**Band gap and mean nearest-neighbour distance for a set of crystals of space group Pmm2 that contain phosphorus**

This entry collects calculated values of the band gap and mean nearest-neighbour distance for 8 crystals of space group Pmm2 that contain phosphorus. All calculations were carried out in CP2K at the PBE level. Whether each of these crystals can actually be synthesized is not shown by such calculations. Some are known only as hypothetical structures.

| crystal | band gap (eV) | mean nearest-neighbour distance (Å) |
|---|---|---|
| In4Sb3P | 0.00 | 2.7433 |
| GaIn3BiP3 | 0.00 | 2.5647 |
| AlIn3Sb3P | 0.00 | 2.7220 |
| Al2In2Bi3P | 0.00 | 2.6584 |
| Al2In2Sb3P | 0.21 | 2.6127 |
| Al2In2As3P | 0.64 | 2.5009 |
| Al4Sb2AsP | 0.68 | 2.5149 |
| Al4As3P | 1.36 | 2.4356 |

The band gap and the mean nearest-neighbour distance tend to move in opposite directions: where the band gap is larger, the mean nearest-neighbour distance is mostly smaller. The tendency does not hold for Al2In2Sb3P and GaIn3BiP3. With a band gap of 0.21 eV, Al2In2Sb3P exceeds GaIn3BiP3 (0.00 eV) in this respect, but its mean nearest-neighbour distance of 2.6127 Å is larger than that of GaIn3BiP3, which is 2.5647 Å.